Crystals of space group Pm that contain selenium: formation energy, band gap, volume per atom and lattice parameter b

Listed are 9 crystals of space group Pm that contain selenium with their formation energy, band gap, volume per atom and lattice parameter b, as calculated with rev-vdW-DF2 in CP2K.

| crystal | formation energy (eV/atom) | band gap (eV) | volume per atom (Å³) | b (Å) |
|---|---|---|---|---|
| SnPb3Te2Se2 | -0.49 | 0.32 | 33.39 | 4.522 |
| Bi4Se4I3Br | -0.59 | 1.28 | 33.37 | 4.268 |
| NbInSe2S2 | -0.70 | 0.00 | 24.20 | 3.628 |
| Ti2Sn2Se3S5 | -0.84 | 0.00 | 22.63 | 3.605 |
| ReW2MoSe8 | -0.43 | 0.00 | 21.49 | 3.293 |
| WMo3TeSe3S4 | -0.79 | 0.75 | 20.16 | 3.278 |
| NbMoSe2S2 | -0.97 | 0.00 | 20.09 | 3.330 |
| NbW3Se3S5 | -0.76 | 0.00 | 19.69 | 3.268 |
| V2W2SeS7 | -0.98 | 0.00 | 18.06 | 3.196 |

The lattice parameter b ranges from 3.196 Å for V2W2SeS7 to 4.522 Å for SnPb3Te2Se2. Where the volume per atom is larger, the lattice parameter b is mostly larger as well. One exception is ReW2MoSe8 compared with NbMoSe2S2: its volume per atom is larger (21.49 Å³ against 20.09 Å³), but its lattice parameter b is smaller (3.293 Å against 3.330 Å). The 6 crystals that contain sulfur have a mean lattice parameter b of 3.384 Å, the others one of 4.028 Å.

These results say nothing about whether each crystal can be made, and some of them exist only as calculated structures.